Results for crystals of space group P-3m1: formation energy, volume per atom and density

Listed below are the formation energy, volume per atom and density of 15 crystals of space group P-3m1, each computed at the vdW-DF-cx level with SIESTA 5.4.2.

```
crystal,formation energy (eV/atom),volume per atom (Å³),density (g/cm³)
Cu2Ir,0.076,12.622,14.0
Cu2Rh,0.049,12.379,10.3
WTeSe,-0.215,22.842,9.5
Cu5Au3Sn8,-0.042,20.390,9.5
CdAuSn2,-0.046,25.217,9.0
Bi2Te,-0.097,34.443,8.8
InAuSn2,-0.037,26.361,8.6
Co2NiSn6,-0.066,19.879,8.2
ReWS4,-0.861,17.341,8.0
ZnPb2Te3,-0.295,30.561,7.8
GeBi4Te7,-0.223,32.835,7.6
TaWS4,-1.250,18.222,7.5
In2TeSe,-0.377,32.542,5.6
Ga2TeSe,-0.440,27.612,5.2
Al2TeSe,-0.532,28.001,3.9
```

On the whole, the formation energy and the density rose together: crystals whose formation energy was higher mostly also had a higher density. Compared with WTeSe, InAuSn2 had a higher formation energy (−0.037 eV/atom against −0.215 eV/atom) but a lower density (8.6 g/cm³ against 9.5 g/cm³), contrary to the trend.

An additional deviation was observed between In2TeSe and ReWS4. Compared with ReWS4, In2TeSe showed a higher formation energy (−0.377 eV/atom against −0.861 eV/atom), while its density was lower (5.6 g/cm³ against 8.0 g/cm³). Among these crystals, the formation energy reached its maximum of 0.076 eV/atom for Cu2Ir and its minimum of −1.250 eV/atom for TaWS4.